**The substitution energy and density of states near the Fermi level of zirconium-doped crystals**

We calculate the substitution energy and density of states near the Fermi level of 11 zirconium-doped crystals with PBE in VASP 6.6.1, and the following table reports the results.

```
crystal    crystal structure                                                                defect  substitution energy (eV)  DOS within 0.4 eV of the Fermi level (states/eV per atom)
CaBe2Ge2              P4/nmm                                            Zr-doped, cell of 40 atoms                      0.97                                                       0.20
TaP                  WC type  Zr-doped, −1.2% biaxial strain in the (0001) plane, cell of 36 atoms                     -0.19                                                       0.22
ScTiN2                  Pmmn                                            Zr-doped, cell of 32 atoms                     -0.01                                                       0.29
HfTiCN                   R3m                                            Zr-doped, cell of 28 atoms                      0.20                                                       0.30
HfTi2NbN4               P3m1                                            Zr-doped, cell of 32 atoms                      0.03                                                       0.40
TiW7                    P2/m                                            Zr-doped, cell of 32 atoms                      0.77                                                       0.50
SrPt2            cubic Laves                                            Zr-doped, cell of 24 atoms                      0.91                                                       0.61
Sc3Ta3Cd2              P-4m2                                            Zr-doped, cell of 32 atoms                     -0.25                                                       0.94
TaNbCo6               P4/mmm                                            Zr-doped, cell of 32 atoms                      0.30                                                       1.14
TaNb3                  Fm-3m                                            Zr-doped, cell of 32 atoms                      0.34                                                       1.41
Nb                       bcc                                            Zr-doped, cell of 32 atoms                      0.32                                                       1.42
```

The substitution energy does not follow the density of states near the Fermi level in any evident way here. Among these crystals, Zr-doped CaBe2Ge2 has the highest substitution energy, 0.97 eV, and Zr-doped Sc3Ta3Cd2 the lowest, -0.25 eV. The mean substitution energy is 0.05 eV among the 4 crystals that contain tantalum and 0.46 eV among the others.